Crystals of space group R3m that contain carbon: volume per atom and c-axis Drude plasma energy

The following table gives the volume per atom and c-axis Drude plasma energy for 7 crystals of space group R3m that contain carbon. Every entry is the result of an r2SCAN calculation performed with VASP 6.6.1.

<table>
<tr><th>crystal</th><th>volume per atom (Å³)</th><th>c-axis Drude plasma energy (eV)</th></tr>
<tr><td>TiWMoC2</td><td>11.681</td><td>4.345</td></tr>
<tr><td>Hf2PC</td><td>19.311</td><td>4.147</td></tr>
<tr><td>WGeC2</td><td>12.550</td><td>3.333</td></tr>
<tr><td>VWPC</td><td>12.110</td><td>3.058</td></tr>
<tr><td>WSiC2</td><td>11.639</td><td>2.701</td></tr>
<tr><td>VWCN</td><td>9.809</td><td>2.591</td></tr>
<tr><td>VWCO</td><td>10.322</td><td>1.626</td></tr>
</table>

Looking down the table, I see that the crystals with a larger volume per atom mostly show a higher c-axis Drude plasma energy too. A counterexample: WGeC2 (volume per atom 12.550 Å³, c-axis Drude plasma energy 3.333 eV) and TiWMoC2 (volume per atom 11.681 Å³, c-axis Drude plasma energy 4.345 eV). The volume per atom of WGeC2 is larger, yet its c-axis Drude plasma energy is lower. The mean volume per atom is 10.747 Å³ for the 3 crystals that contain vanadium and 13.795 Å³ for all the others.

Whether all of these crystals can be synthesised is not something these calculations reveal, and some of them exist only on paper.